# Computed elastic constant C44, band gap, bulk modulus and lattice parameter c for a set of crystals of space group R-3m that contain selenium

For 6 crystals of space group R-3m that contain selenium we collect here the elastic constant C44, band gap, bulk modulus and lattice parameter c, obtained from calculations with vdW-DF-cx in SIESTA 5.4.2.

| crystal | C44 (GPa) | band gap (eV) | bulk modulus (GPa) | c (Å) |
|---|---|---|---|---|
| Sb2Se3 | 28.7 | 0.000 | 35 | 28.352 |
| Sn2SeS | 49.5 | 0.000 | 54 | 20.549 |
| Pb2SeS | 48.5 | 0.441 | 54 | 21.029 |
| ScCuSe2 | 0.9 | 0.922 | 56 | 22.513 |
| MgCdSe2 | 41.2 | 0.731 | 68 | 19.353 |
| MgZnSe2 | 33.7 | 0.589 | 72 | 18.820 |

Crystals with a larger lattice parameter c mostly show a lower bulk modulus, even if a few do not follow this pattern. A counterexample is provided by ScCuSe2 and Sn2SeS. With a lattice parameter c of 22.513 Å, ScCuSe2 lies above Sn2SeS at 20.549 Å, but its bulk modulus, at 56 GPa, is higher than the 54 GPa found for Sn2SeS.